The table below lists band gap, ionisation energy and electron affinity for 6 films that contain tellurium, all calculated with PBE+D3(BJ) in SIESTA 5.4.2. The geometries used here come from an earlier relaxation with PBEsol.

| crystal | crystal structure | film | band gap (eV) | ionisation energy (eV) | electron affinity (eV) |
|---|---|---|---|---|---|
| HgCdTe2(11-20) | P3m1 | 4.6 Å | 2.305 | 5.27 | 2.96 |
| ZnTe(10-10) | wurtzite | 11.1 Å | 2.011 | 5.07 | 3.06 |
| LiAuTe4(010) | P2/c | 13.1 Å | 0.433 | 4.10 | 3.66 |
| Mg3TeSeS(100) | Imm2 | 6.4 Å | 2.236 | 5.32 | 3.08 |
| CdHg4Te4Se(11-20) | R3m | 6.8 Å | 1.240 | 4.92 | 3.68 |
| Sr2Li2TeC(100) | Pmn2_1 | 4.1 Å | 0.408 | 1.25 | 0.84 |

Between Sr2Li2TeC(100), at 1.25 eV, and Mg3TeSeS(100), at 5.32 eV, lie all other ionisation energies of the table. The band gap and the ionisation energy mostly rise together in this table. Against the trend, HgCdTe2(11-20) combines a larger band gap than Mg3TeSeS(100) (2.305 eV versus 2.236 eV) with a lower ionisation energy (5.27 eV versus 5.32 eV).